# Comparing formation energy and density in crystals of space group Cmmm

What the table holds is the formation energy and density of 12 crystals of space group Cmmm, and every value comes from a PET-OMAD-S calculation run in UPET 0.3.1.

| crystal | formation energy (eV/atom) | density (g/cm³) |
|---|---|---|
| ZrHfSi2 | −0.581 | 7.81 |
| AlGaCu10Hg4 | 0.000 | 11.49 |
| Cu2AuPdSn2 | −0.204 | 10.90 |
| HfMoS4 | −0.940 | 5.59 |
| Cs2Sn2BrCl5 | −1.459 | 3.69 |
| PdPt3 | −0.036 | 19.35 |
| Cs2Ge2BrCl5 | −1.365 | 3.82 |
| Cs2Pb2BrCl5 | −1.517 | 4.28 |
| LiGa2As2 | −0.047 | 5.42 |
| HfSi | −0.531 | 9.97 |
| TiSiS4 | −0.848 | 3.17 |
| HfV3 | 0.167 | 9.21 |

On the whole, density and formation energy go up together, in the sense that crystals whose density is higher mostly have a higher formation energy. Take Cs2Pb2BrCl5 and TiSiS4, though. The density of Cs2Pb2BrCl5 is higher, 4.28 g/cm³ to 3.17 g/cm³, but its formation energy, at −1.517 eV/atom, is lower than the −0.848 eV/atom of TiSiS4. If we look down the formation energy column, HfV3 has the highest formation energy, 0.167 eV/atom, while Cs2Pb2BrCl5 has the lowest formation energy, −1.517 eV/atom. Look at this series, where one element moves down its group and nothing else changes: Cs2Ge2BrCl5 −1.365 eV/atom, Cs2Sn2BrCl5 −1.459 eV/atom, Cs2Pb2BrCl5 −1.517 eV/atom. The formation energy goes down every time. Averaging the formation energy over the 3 crystals that contain chlorine gives −1.447 eV/atom. Over the others it gives −0.336 eV/atom.

So keep in mind that some of these crystals exist only on paper. Calculations of this kind cannot say whether all of them can be made.